Calculated density, maximum zone-centre phonon frequency without LO shift and Young's modulus (method SevenNet-l3i5, code SevenNet) are tabulated for 15 crystals of space group Pmmm.

```
crystal     density (g/cm³)  max. phonon at Γ, no LO shift (cm⁻¹)  Young's modulus (GPa)
InCuAgPt               12.1                                   174                     76
GaCuAgPt               12.1                                   191                     85
Zn4Cu2AuRh             10.1                                   205                     78
MnFeNiPd                9.0                                   223                    122
AlCuAgPt               11.1                                   235                    110
Fe2CoCu                 8.2                                   257                    159
Ni3Pd3Si2               9.0                                   272                    155
Al8Co3Ni5               6.0                                   330                    143
Pd2Pt2SiGe             11.9                                   339                     80
Al8CuPtRu6              8.2                                   384                    150
Al4CoNi2Ir              7.9                                   398                    154
Al8Co3Ir5              10.9                                   444                    211
Zr3NbO8                 6.1                                   619                    223
HfNb3O8                 6.5                                   679                    177
HfTi2TaO8               6.9                                   766                    226
```

In the table, InCuAgPt has the lowest Young's modulus, 76 GPa, and HfTi2TaO8 the highest, 226 GPa. The maximum zone-centre phonon frequency without LO shift follows the Young's modulus in most cases: a higher Young's modulus, a higher maximum zone-centre phonon frequency without LO shift. The trend does not hold for MnFeNiPd compared with Pd2Pt2SiGe. With a Young's modulus of 122 GPa against 80 GPa, MnFeNiPd still has the lower maximum zone-centre phonon frequency without LO shift, 223 cm⁻¹ against 339 cm⁻¹. Replacing one element by the next one down its group lowers the Young's modulus each time: AlCuAgPt 110 GPa, GaCuAgPt 85 GPa, InCuAgPt 76 GPa. The mean Young's modulus is 209 GPa for the 3 crystals that contain oxygen and 127 GPa for all others.